We calculated the mean nearest-neighbour distance, formation energy and minimum optical phonon frequency of 9 crystals that contain aluminium with PBEsol. The calculations were run in VASP. The results are in the table. The mean atomic mass is not a calculated result. It follows from the formula.

```
crystal	mean nearest-neighbour distance (Å)	formation energy (eV/atom)	min. optical phonon at Γ (cm⁻¹)	mean atomic mass (u)
YAl2N3 (Immm)	2.0673	-1.307	-210	31
Al4GaSb2P3 (R3m)	2.4382	-0.281	37	51
Al3Cu5 (Cmmm)	2.4914	-0.211	65	50
Al3SbAs4 (P-43m)	2.5078	-0.144	33	63
AlGaIn2As4 (Pmm2)	2.5107	-0.266	53	78
Al2CuAu (P-3m1)	2.5173	-0.219	102	79
Zr3Al3NiCu2 (P-62m)	2.5583	-0.540	131	60
Ta2Al3Cu (R-3m)	2.6031	-0.356	123	84
TiTaAl2 (Cmmm)	2.7982	-0.327	126	71
```

Of all the crystals, Zr3Al3NiCu2 has the highest minimum optical phonon frequency (131 cm⁻¹). YAl2N3 has the lowest minimum optical phonon frequency (-210 cm⁻¹). There is a trend in the table. Crystals with a higher minimum optical phonon frequency tend to have a larger mean nearest-neighbour distance. Al4GaSb2P3 does not fit the trend when compared with Al3SbAs4. It has the higher minimum optical phonon frequency of the two (37 cm⁻¹ and 33 cm⁻¹). However, its mean nearest-neighbour distance is smaller (2.4382 Å and 2.5078 Å). 4 crystals in the table contain copper. Their mean minimum optical phonon frequency is 105 cm⁻¹. The other crystals have a mean minimum optical phonon frequency of 8 cm⁻¹. Any negative frequency in the table is really an imaginary one. It means that this form of the structure is not stable.